Effective electron mass, minimum direct gap and density for a set of crystals that contain copper

The table below lists the effective electron mass, minimum direct gap and density of 8 crystals that contain copper, calculated with PBEsol in VASP.

<table>
<tr><th>crystal</th><th>structure</th><th>electron mass (mₑ)</th><th>minimum direct gap (eV)</th><th>density (g/cm³)</th></tr>
<tr><td>NaCuS</td><td>P4/nmm</td><td>0.11</td><td>0.4</td><td>4.0</td></tr>
<tr><td>Cu2GePbS4</td><td>I-4</td><td>0.44</td><td>0.9</td><td>5.2</td></tr>
<tr><td>Sc2CuAgCl8</td><td>P-4</td><td>0.94</td><td>2.3</td><td>2.7</td></tr>
<tr><td>NaLiCu2S2</td><td>Immm</td><td>0.42</td><td>1.6</td><td>2.8</td></tr>
<tr><td>CuAg2PS4</td><td>I-4</td><td>0.19</td><td>1.2</td><td>4.7</td></tr>
<tr><td>KLi2CuO2</td><td>I4mm</td><td>0.90</td><td>3.1</td><td>3.2</td></tr>
<tr><td>ScCuF4</td><td>R-3m</td><td>0.60</td><td>0.8</td><td>4.4</td></tr>
<tr><td>CuTeCN</td><td>R3m</td><td>0.67</td><td>1.6</td><td>3.9</td></tr>
</table>

Crystals with a higher density tend to have a smaller minimum direct gap. Cu2GePbS4 and NaCuS go against this tendency. The density is 5.2 g/cm³ for Cu2GePbS4 and 4.0 g/cm³ for NaCuS, so it is higher for Cu2GePbS4, but the minimum direct gap of Cu2GePbS4 is larger: 0.9 eV compared with 0.4 eV. The density ranges from 2.7 g/cm³ for Sc2CuAgCl8 to 5.2 g/cm³ for Cu2GePbS4.